# Computed values for crystals that contain bismuth: volume per atom and density

The following table contains the volume per atom and density of 18 crystals that contain bismuth. None of the values are measured. They were obtained from calculations with PBEsol in VASP 6.6.1. While the other quantities were calculated, the mean atomic mass is obtained simply from the formula.

```
crystal              mean atomic mass (u)  volume per atom (Å³)  density (g/cm³)
ScAl2BiN4 (R-3m)                    45.49                  11.0            6.887
TiRuBi2O6 (C2/m)                    66.29                  12.3            8.964
TaNb2BiO10 (P-4)                    52.55                  13.9            6.289
GaBiO3 (R-3)                        65.34                  14.4            7.534
NbPb2BiO6 (P4/mmm)                  81.23                  15.0            9.005
SiBi12O20 (I23)                     86.54                  15.4            9.301
LaCu2BiSe2O2 (P4mm)                 83.12                  17.2            8.039
NiBi (NiAs type)                   133.84                  18.9           11.782
Bi4AsIO4 (C2/m)                    110.17                  19.5            9.374
BaBiClO2 (Cmcm)                     82.75                  21.3            6.438
MgGeBiN (P3m1)                      79.98                  21.4            6.201
Ga4CdNiBi4 (C222)                  128.59                  24.0            8.893
CaCuBi (P6_3/mmc)                  104.20                  24.0            7.204
NdYAu2Bi4 (P4mm)                   182.88                  25.6           11.845
Ga2Tl2Bi3Sb (Pm)                   162.11                  27.8            9.700
La5Bi3 (P6_3/mcm)                  165.19                  32.9            8.330
Cd2Sn2Bi3Sb (C2)                   151.37                  36.5            6.884
Ba4Bi3 (I-43d)                     168.04                  41.1            6.781
```

In general, the volume per atom is larger where the mean atomic mass is higher, with some exceptions. The comparison of SiBi12O20 with MgGeBiN runs against this pattern. Although SiBi12O20 has a higher mean atomic mass (86.54 u versus 79.98 u), its volume per atom of 15.4 Å³ is smaller than that of MgGeBiN (21.4 Å³). Another case that runs against the tendency involves NiBi and CaCuBi. The mean atomic mass is higher for NiBi, at 133.84 u, than for CaCuBi, at 104.20 u, whereas the volume per atom is smaller for NiBi (18.9 Å³) than for CaCuBi (24.0 Å³). The largest volume per atom in the table belongs to Ba4Bi3 (41.1 Å³), while ScAl2BiN4 has the smallest (11.0 Å³). Averaged over the 8 crystals that contain oxygen, the volume per atom is 16.1 Å³. For the remaining crystals the mean is 26.3 Å³.